Calculated Young's modulus, Debye temperature and volume per atom for crystals of four elements

The values in the following table are Young's modulus, Debye temperature and volume per atom for 10 crystals of four elements, all computed with PBEsol in VASP.

\begin{tabular}{lrrr}
\hline
crystal & Young's modulus (GPa) & elastic Debye temperature (K) & volume per atom (Å³) \\
\hline
CsMg4As2P (P4/mmm) & 50.40 & 278.75 & 25.70 \\
In3SbPN (P3m1) & 59.11 & 224.74 & 24.45 \\
GaInCu2Te4 (I-4) & 61.14 & 214.92 & 28.20 \\
Ca2MgC3N6 (C2/m) & 62.57 & 440.95 & 13.02 \\
Al2Ga2Sb3P (P-4m2) & 82.05 & 294.62 & 26.67 \\
LuAlNiRe (F-43m) & 127.70 & 265.90 & 15.41 \\
HfTiNi2Sn2 (P-4m2) & 197.66 & 372.55 & 17.62 \\
Al4CoPtRu2 (P4/mmm) & 281.37 & 493.24 & 12.97 \\
Si2GePbO8 (C2/m) & 312.87 & 668.69 & 9.64 \\
TaRuWMo (F-43m) & 321.42 & 380.63 & 15.44 \\
\hline
\end{tabular}

Crystals with a larger volume per atom tend to have a lower Debye temperature, though not in every case. For Al2Ga2Sb3P and In3SbPN the order is different: Al2Ga2Sb3P has the larger volume per atom (26.67 Å³ versus 24.45 Å³), while its Debye temperature (294.62 K) is higher than that of In3SbPN (224.74 K). Comparing HfTiNi2Sn2 with LuAlNiRe gives one more exception. The Debye temperature of HfTiNi2Sn2 is higher than that of LuAlNiRe (372.55 K and 265.90 K), even though HfTiNi2Sn2 has the larger volume per atom (17.62 Å³ and 15.41 Å³).